The substitution energy, change in volume per atom, maximum gap near the Fermi level and distance to the site's neighbours given below were computed for 9 point defects in crystals that contain tungsten at the r2SCAN+D3(BJ) level, with GPAW used for all runs.

| crystal | crystal structure | defect | substitution energy (eV) | change in volume (%) | max. gap near the Fermi level (eV) | mean distance to neighbours (Å) |
|---|---|---|---|---|---|---|
| WSe2 | P6_3/mmc | C-doped, cell of 24 atoms | 3.1 | −0.8 | 0.22 | 2.020 |
| WMoTe2Se2 | P3m1 | V-doped, cell of 24 atoms | −0.6 | −0.5 | 0.28 | 2.581 |
| WSnSeS3 | P3m1 | Br-doped, cell of 24 atoms | 1.0 | 0.9 | 0.29 | 2.640 |
| W2TeSe2S | P3m1 | Br-doped, cell of 24 atoms | 1.5 | 0.8 | 0.33 | 2.671 |
| WTeSe | P6_3mc | As-doped, cell of 24 atoms | 1.4 | −0.8 | 0.56 | 2.518 |
| WMoS4 | P-6m2 | In-doped, cell of 24 atoms | 5.4 | 3.3 | 0.56 | 2.536 |
| W2SeS3 | Pmm2 | Re-doped, cell of 24 atoms | 1.8 | −0.1 | 0.57 | 2.392 |
| W2TeSeS2 | P3m1 | Mo-doped, cell of 24 atoms | −0.5 | 0.0 | 0.66 | 2.555 |
| WS2 | P6_3/mmc | V-doped, cell of 24 atoms | −0.2 | −1.1 | 0.81 | 2.356 |

The largest distance to the site's neighbours in the table is found for Br-doped W2TeSe2S (2.671 Å), and the smallest distance to the site's neighbours for C-doped WSe2 (2.020 Å). A larger change in volume per atom mostly goes together with a larger distance to the site's neighbours in this table. An exception is found for In-doped WMoS4 and V-doped WMoTe2Se2: In-doped WMoS4 has the larger change in volume per atom of the two (3.3 % against −0.5 %), yet its distance to the site's neighbours is smaller (2.536 Å against 2.581 Å). When only the 4 crystals that contain tellurium are considered, the mean distance to the site's neighbours is 2.581 Å. The rest average 2.389 Å.

Neutral defects are assumed throughout, and atoms added or removed are exchanged with the pure elements.